Here are the calculated elastic constant C12, elastic constant C44 and volume per atom for 6 crystals of space group P6/mmm, obtained with r2SCAN in GPAW 26.7.0.

```
crystal   C12 (GPa)  C44 (GPa)  volume per atom (Å³)
Li2Zn         15.59         10                15.158
SrSn2         65.57         16                33.012
Ti            85.30         65                16.974
Zr            71.24         41                23.071
LaAl3Ag2      54.23         59                19.842
SrGa2         28.16         28                25.864
```

- Of the crystals in the table, Ti has the highest elastic constant C12, 85.30 GPa, and Li2Zn the lowest elastic constant C12, 15.59 GPa.
- On the whole, the elastic constant C12 is higher where the elastic constant C44 is higher.
- An exception is LaAl3Ag2: its elastic constant C44 is higher than that of SrSn2 (59 GPa against 16 GPa), yet its elastic constant C12 is lower (54.23 GPa against 65.57 GPa).